This entry collects 6 crystals that contain niobium. For each one, the density of states near the Fermi level and Fermi velocity were calculated with OFR2, and the runs were done in VASP.

```
crystal  structure  DOS within 0.2 eV of the Fermi level (states/eV per atom)  mean Fermi velocity (×10⁵ m/s)
NbGe2       I4/mmm                                                      0.308                           6.969
ZrNbCN         R3m                                                      0.336                           6.550
NbNi3       I4/mmm                                                      0.415                           4.033
Hf2NbN        Cmmm                                                      0.492                           3.712
NbS      NiAs type                                                      0.685                           5.340
NbC        WC type                                                      0.829                           3.614
```

- Crystals with a higher density of states near the Fermi level tend to have a lower Fermi velocity, though the trend has exceptions.
- NbS runs against this trend. Its density of states near the Fermi level is higher than that of NbNi3 (0.685 states/eV per atom against 0.415 states/eV per atom), yet its Fermi velocity is higher (5.340 ×10⁵ m/s against 4.033 ×10⁵ m/s).
- The density of states near the Fermi level spans a range from 0.308 states/eV per atom for NbGe2 up to 0.829 states/eV per atom for NbC, which mark the lowest and highest values in the set.